This table gives calculated minimum optical phonon frequency, Young's modulus and density of states near the Fermi level for 12 crystals with the hcp structure. The calculations used PBEsol and were run in Quantum ESPRESSO.

| crystal | min. optical phonon at Γ (cm⁻¹) | Young's modulus (GPa) | DOS within 0.2 eV of the Fermi level (states/eV per atom) |
|---|---|---|---|
| Rb | 20.1 | 2 | 0.89 |
| K | 32.9 | 4 | 0.72 |
| Ba | 25.9 | 8 | 1.55 |
| Li | 126.2 | 15 | 0.49 |
| Sr | 40.9 | 17 | 1.37 |
| Y | 88.3 | 67 | 1.94 |
| Sc | 136.9 | 86 | 1.94 |
| Au | 40.5 | 88 | 0.30 |
| Ni | 144.5 | 241 | 1.95 |
| Co | 163.2 | 312 | 0.83 |
| Fe | 249.2 | 512 | 1.17 |
| Os | 168.5 | 698 | 0.57 |

At 698 GPa, Os has the highest Young's modulus in the table, and Rb, at 2 GPa, has the lowest. As a rule, though with some exceptions, the minimum optical phonon frequency is higher for crystals whose Young's modulus is higher. Compared with Li, Au has a higher Young's modulus (88 GPa versus 15 GPa) but a lower minimum optical phonon frequency (40.5 cm⁻¹ versus 126.2 cm⁻¹), contrary to the general pattern.